This table holds the formation energy, volume per atom and density of 11 crystals that contain selenium. All values were computed in VASP at the r2SCAN+rVV10 level. Calculations of this kind do not show whether all of these crystals can be made. Some of them exist only on paper.

| crystal | formation energy (eV/atom) | volume per atom (Å³) | density (g/cm³) |
|---|---|---|---|
| B2Se3 (P3_121) | -0.0318 | 21.359 | 4.020 |
| W4Te7Se (P3m1) | -0.1317 | 25.145 | 9.397 |
| ZnSnTeSe (P-6m2) | -0.2227 | 34.402 | 4.714 |
| Pd4SnTe5Se5 (P3m1) | -0.2651 | 23.237 | 7.514 |
| GeSn2Se6 (P-31m) | -0.3485 | 25.343 | 5.707 |
| GePb3Se4 (Pm) | -0.3690 | 29.949 | 7.001 |
| W4Te3Se3S2 (P3m1) | -0.4470 | 21.785 | 9.015 |
| CrSe2 (Fd-3m) | -0.6163 | 20.767 | 5.595 |
| MoSeS (P-3m1) | -0.8946 | 19.352 | 5.920 |
| MoSeS (R3m) | -0.8980 | 19.239 | 5.955 |
| NbWSeS3 (P3m1) | -1.0005 | 19.490 | 6.417 |

Of the crystals in the table, B2Se3 has the highest formation energy, -0.0318 eV/atom, and NbWSeS3 the lowest, -1.0005 eV/atom. The formation energy and the volume per atom tend to go together. A higher formation energy usually comes with a larger volume per atom. B2Se3 and GePb3Se4 go the other way. Although the formation energy of B2Se3 is higher (-0.0318 eV/atom versus -0.3690 eV/atom), its volume per atom of 21.359 Å³ is smaller than the 29.949 Å³ found for GePb3Se4.